Listing of maximum atomic spin moments for crystals of space group F-43m

The table lists maximum atomic spin moments for 6 crystals of space group F-43m, calculated with LDA in PySCF 2.15.1. The geometries are those relaxed beforehand with r2SCAN. Mean atomic masses come from the chemical formulas, not from the calculations.

| crystal | mean atomic mass (u) | max. spin moment of an atom (μB) |
|---|---|---|
| GaFe2Co | 60.1 | 2.7 |
| Fe2CoSi | 49.7 | 2.7 |
| Fe2CoGe | 60.8 | 2.8 |
| Fe2CoSn | 72.3 | 2.8 |
| Fe2CoPb | 94.5 | 2.9 |
| FeCoRuGe | 72.1 | 3.0 |

Across the table, maximum atomic spin moments and mean atomic masses mostly rise together. Compare FeCoRuGe with Fe2CoSn: the maximum atomic spin moment of FeCoRuGe is larger at 3.0 μB (against 2.8 μB), but its mean atomic mass of 72.1 u is lower than the 72.3 u of Fe2CoSn.